## Crystals of four elements: median optical transition energy, shear modulus and elastic constant C11

The table below lists the median optical transition energy, shear modulus and elastic constant C11 of 13 crystals of four elements, all calculated with PBEsol in VASP.

```
crystal     structure  median optical transition energy (eV)  shear modulus (GPa)  C11 (GPa)
Mg4ZnHgAs4       P3m1                                    2.8                26.37        104
ZnCu2SiSe4      I-42m                                    4.0                29.97         99
GaInCu2S4       I-42m                                    4.1                31.17        108
AlGaAg2Se4        I-4                                    4.4                18.33         80
CuSeCN         P6_3mc                                    4.9                14.85         53
Li2AlGaSe4        I-4                                    5.6                16.89         55
TaAlPb2O6      P4/mmm                                    5.9               109.95        363
HfSnPb2O6      P4/mmm                                    6.0                89.03        321
Ca2ZrTiO6      P4/mmm                                    6.4                96.46        301
Sr2ZrTiO6      P4/mmm                                    6.8               103.91        309
Ba2HfTiO6       Fm-3m                                    7.3               109.83        330
Sr2TaAlO6      P4/mmm                                    8.4               118.49        380
LaYAl2O6       P4/mmm                                    8.4               142.04        377
```

Now compare median optical transition energy with shear modulus. On the whole, the crystals with a higher median optical transition energy are also the ones whose shear modulus is higher. Compare CuSeCN and Mg4ZnHgAs4. CuSeCN has the higher median optical transition energy, 4.9 eV against 2.8 eV. But its shear modulus, 14.85 GPa, is lower than the 26.37 GPa of Mg4ZnHgAs4. Among the crystals, 7 contain oxygen. Their median optical transition energy averages 7.0 eV, and that of the other crystals averages 4.3 eV.